## Surface energy and electron affinity calculated for films with (110) faces that contain nitrogen

Here we turn to 13 films with (110) faces that contain nitrogen, whose surface energy and electron affinity were calculated with PBEsol. All calculations were made in Quantum ESPRESSO, and the table below sets out the results.

| crystal | crystal structure | film | surface energy (J/m²) | electron affinity (eV) |
|---|---|---|---|---|
| NbN(110) | I4_1md | 6.1 Å | 3.1 | 2.874 |
| YSc4N5(110) | I4/mmm | 4.6 Å | 1.2 | 2.793 |
| Ga2AsN(110) | C2/m | 3.4 Å | 0.7 | 4.243 |
| Ga2InN3(110) | Cmc2_1 | 9.9 Å | 1.7 | 4.451 |
| InN(110) | zinc blende | 14.1 Å | 1.5 | 4.941 |
| InAlN2(110) | P4/mmm | 8.8 Å | 0.7 | 3.314 |
| MgSiN2(110) | I-42d | 8.1 Å | 2.2 | 2.816 |
| YAl2N3(110) | Cmc2_1 | 5.0 Å | 1.7 | 1.761 |
| Sc4AlN5(110) | I4/m | 4.9 Å | 2.3 | 2.075 |
| GaAlN2(110) | P4/mmm | 8.3 Å | 1.2 | 3.444 |
| ScInN2(110) | P4/mmm | 4.5 Å | 1.0 | 3.807 |
| SiN2(110) | Pa-3 | 7.9 Å | 4.7 | 5.090 |
| Sc3AlInN5(110) | I4mm | 8.9 Å | 1.1 | 3.037 |

If one sorts the table by electron affinity, the surface energy shows no clear pattern along the list.